Crystals that contain hafnium: volume per atom and minimum direct gap

The table lists volume per atom and minimum direct gap for 8 crystals that contain hafnium, calculated with LDA in SIESTA.

| crystal | structure | volume per atom (Å³) | minimum direct gap (eV) |
|---|---|---|---|
| ZrHfSe2S2 | P3m1 | 22.169 | 1.0 |
| HfNiSi | half-Heusler | 15.248 | 1.1 |
| HfTi3O8 | C222 | 11.687 | 2.2 |
| MgHfN2 | R-3m | 10.888 | 2.3 |
| HfTiPb2O6 | I4mm | 12.736 | 2.5 |
| ZrHfO4 | P2_1/c | 12.281 | 3.6 |
| Zr3HfO8 | Amm2 | 10.797 | 4.1 |
| ZrHfO4 | P2_1/m | 10.725 | 4.2 |

The largest volume per atom is found for ZrHfSe2S2 and the smallest volume per atom for ZrHfO4 (P2_1/m), at 22.169 Å³ and 10.725 Å³. The minimum direct gap and the volume per atom largely run against each other: a larger minimum direct gap usually comes with a smaller volume per atom.

The trend does not hold for HfTiPb2O6 and HfTi3O8. With 2.5 eV against 2.2 eV, the minimum direct gap of HfTiPb2O6 is larger, while its volume per atom, 12.736 Å³ against 11.687 Å³, is larger. Averaged over the 5 crystals that contain oxygen, the volume per atom is 11.645 Å³. For the rest it is 16.102 Å³. Since LDA usually underestimates volumes slightly, the densities it gives are slightly too high.